In the table, 8 crystals that contain oxygen are given with their band gaps, which were obtained from LDA calculations in SIESTA 5.4.2. The crystal structures had been relaxed with PBE before these calculations. The mean atomic mass column is obtained from the formula alone, not from the calculations.

| crystal | structure | band gap (eV) | mean atomic mass (u) |
|---|---|---|---|
| Sc2Si2O7 | C2/m | 4.146 | 23 |
| Ba2SnO4 | I4/mmm | 2.277 | 65 |
| Ba2CaSn3O9 | P4/mmm | 0.234 | 54 |
| MgCd2GeO4 | Amm2 | 0.172 | 48 |
| VO2 | C2/m | 0.000 | 28 |
| Zn3CuO4 | P3m1 | 0.000 | 40 |
| Sr2ZrRuO6 | I4/m | 0.000 | 46 |
| TaV3O8 | Pmmm | 0.000 | 38 |

When the band gap and the mean atomic mass are compared across the table, no consistent relation is found.